Minimum optical phonon frequency, Young's modulus, Debye temperature and density of crystals of space group Amm2

Here we list 14 crystals of space group Amm2 together with their minimum optical phonon frequency, Young's modulus, Debye temperature and density. The values are results of MACE-MPA-0 calculations that we run in MACE.

\begin{tabular}{lrrrr}
\hline
crystal & min. optical phonon at Γ (cm⁻¹) & Young's modulus (GPa) & elastic Debye temperature (K) & density (g/cm³) \\
\hline
AlGa3Sb3As & 46.52 & 67.88 & 249.4 & 5.0 \\
Ca8Bi3SbO2 & 59.37 & 76.57 & 280.8 & 4.8 \\
KScZr2O6 & 59.55 & 85.02 & 376.3 & 4.1 \\
Pd3PtSi2Ge2 & 69.58 & 128.37 & 298.2 & 9.9 \\
Ni3Cu3Sn2 & 82.78 & 131.04 & 323.2 & 9.2 \\
Ba2TiRuO6 & 19.04 & 163.55 & 438.1 & 6.4 \\
MgBe3O4 & 134.30 & 177.33 & 801.0 & 2.8 \\
Ba2ScTaO6 & 84.52 & 192.52 & 456.4 & 6.8 \\
Ba3LaTaAl3O12 & 73.63 & 207.31 & 500.4 & 6.6 \\
TaCrH & 171.01 & 215.26 & 391.9 & 12.2 \\
Co9Cu & 133.55 & 220.99 & 460.0 & 9.0 \\
Zr3Ta3Mo2Si4 & 71.70 & 243.25 & 415.1 & 9.3 \\
Al3NiCuRu3 & 90.34 & 243.53 & 485.4 & 8.0 \\
TaNbN2 & 96.32 & 452.25 & 586.0 & 11.5 \\
\hline
\end{tabular}

Of all crystals in the table, TaCrH has the highest minimum optical phonon frequency (171.01 cm⁻¹) and Ba2TiRuO6 the lowest (19.04 cm⁻¹). In most cases, a higher minimum optical phonon frequency goes together with a higher Young's modulus. One departure is seen for MgBe3O4, whose minimum optical phonon frequency of 134.30 cm⁻¹ is higher than the 71.70 cm⁻¹ of Zr3Ta3Mo2Si4, while its Young's modulus of 177.33 GPa is lower than the 243.25 GPa of Zr3Ta3Mo2Si4.